The table lists the volume per atom, bulk modulus and density of 12 crystals of space group Pmmn, calculated with PET-OMAD-S in UPET.

\begin{tabular}{lrrr}
\hline
crystal & volume per atom (Å³) & bulk modulus (GPa) & density (g/cm³) \\
\hline
RuC2 & 9.617 & 270.69 & 7.2 \\
HfTiN2 & 10.419 & 262.02 & 10.1 \\
CuIr & 12.967 & 237.90 & 16.4 \\
ZrHfN2 & 11.537 & 234.83 & 10.7 \\
WMoSi4 & 13.326 & 208.16 & 8.1 \\
ScInN2 & 11.849 & 177.24 & 6.6 \\
YScN2 & 12.735 & 175.26 & 5.3 \\
Nb2O5 & 13.936 & 154.68 & 4.5 \\
TaAsP & 15.268 & 150.91 & 10.4 \\
AlCu & 13.210 & 112.68 & 5.7 \\
AlAg & 16.087 & 98.55 & 7.0 \\
V2O5 & 12.843 & 48.81 & 3.4 \\
\hline
\end{tabular}

Where the bulk modulus is higher, the volume per atom is mostly smaller. Nb2O5 and V2O5 run against this: Nb2O5 has the higher bulk modulus (154.68 GPa against 48.81 GPa), yet its volume per atom is larger, 13.936 Å³ against 12.843 Å³. Of all the entries, RuC2 has the highest bulk modulus, at 270.69 GPa. The lowest bulk modulus, 48.81 GPa, is found for V2O5.